Using G0W0@PBE in VASP 6.6.1, we calculated the band gaps of 10 crystals of space group P3m1, and the results are collected in the table below. The structures used here come from an earlier relaxation with PBE, a different method from the one used for the values. Unlike the other columns, the mean atomic mass was not calculated but simply read off the chemical formula.

| crystal | band gap (eV) | mean atomic mass (u) |
|---|---|---|
| YGa2N3 | 1.92 | 45 |
| Sc2GaInN4 | 2.04 | 41 |
| Si5Ge3 | 0.67 | 45 |
| AlGaSbP | 0.77 | 62 |
| AlGa2P3 | 2.22 | 43 |
| YInN2 | 1.04 | 58 |
| Na3Li3Sb2 | 1.52 | 42 |
| Mg2SeS | 4.33 | 40 |
| ZnCdTe2 | 1.33 | 108 |
| Si3Ge5 | 0.81 | 56 |

A larger band gap tends to go with a lower mean atomic mass in this table. One pair that breaks the pattern is ZnCdTe2 and Si5Ge3. Although ZnCdTe2 has a larger band gap (1.33 eV, compared with 0.67 eV for Si5Ge3), its mean atomic mass is higher (108 u, compared with 45 u). For band gap, Mg2SeS sits at the upper end of the table with 4.33 eV and Si5Ge3 at the lower end with 0.67 eV.